This table gives the lattice parameter a and formation energy for 9 crystals of space group Cmm2 that contain tin. The values come from calculations with r2SCAN, done in the unnamed code.

```
crystal      a (Å)  formation energy (eV/atom)
HfSiGeSnO8  6.3919                     -2.4566
Si5GeSn2    8.0939                      0.1127
Ba3Ti2SnO9  5.6876                     -3.0967
SiGe2Sn3C2  6.9046                      0.5598
SiGeSn2O8   6.3887                     -2.0284
Si5Sn2Pb    8.2511                      0.2277
Ti2Sn3O10   6.6331                     -2.4227
Si5Sn2C     7.6206                      0.3532
SiGe2SnO8   6.2203                     -2.0248
```

The formation energy is highest for SiGe2Sn3C2, with 0.5598 eV/atom. It is lowest for Ba3Ti2SnO9, with -3.0967 eV/atom. Crystals with a larger lattice parameter a mostly have a higher formation energy as well. There are exceptions.

The tendency fails for HfSiGeSnO8 and SiGe2SnO8. Of the two, HfSiGeSnO8 has the larger lattice parameter a, with 6.3919 Å against 6.2203 Å. But the formation energy of HfSiGeSnO8 is lower: -2.4566 eV/atom against -2.0248 eV/atom. The 5 crystals that contain oxygen have a mean formation energy of -2.4058 eV/atom. For the others, the mean is 0.3134 eV/atom.